## Notes on point defects in crystals that contain oxygen: maximum gap near the Fermi level and maximum atomic spin moment

Calculations with HSE06 in VASP give the maximum gap near the Fermi level and maximum atomic spin moment of 14 point defects in crystals that contain oxygen. The table collects the results. Each structure had first been relaxed with a different method, r2SCAN.

```
crystal	crystal structure	defect	max. gap near the Fermi level (eV)	max. spin moment of an atom (μB)
MnSe2O6	P2_1/c	25% Sb	1.675	2.943
La2MgCoO6	R-3	Ir-doped, cell of 40 atoms	2.462	1.474
La2O3	P-3m1	Ti-doped, cell of 45 atoms	3.462	0.826
Ca2SnO4	Pbam	C-doped, cell of 56 atoms	2.592	0.814
K2TaSbO6	P4/mmm	16.7% N	0.625	0.606
YClO	P4/nmm	Y vacancy, cell of 23 atoms	3.829	0.571
Cu2O	Pn-3m	As-doped, cell of 24 atoms	0.433	0.494
Y2O3	P-3m1	3.7% As	3.191	0.339
Bi2O3	P31c	Ge-doped, cell of 40 atoms	1.795	0.320
MgAl2O4	Cmcm	Na-doped, cell of 42 atoms	5.652	0.320
Sc2O3	C2/m	Cd-doped, cell of 45 atoms	4.394	0.283
BaTiO3	P4mm	12.5% Mg	3.113	0.213
YTaO4	P2/c	Sr-doped, cell of 24 atoms	5.256	0.127
Tl2O	–	O vacancy, sheet, cell of 35 atoms	0.538	0.000
```

Knowing the maximum atomic spin moment of a crystal in this table does not tell us much about its maximum gap near the Fermi level. The maximum atomic spin moment spans a range from 0.000 μB for the O vacancy in Tl2O to 2.943 μB for MnSe2O6 with 25% Sb.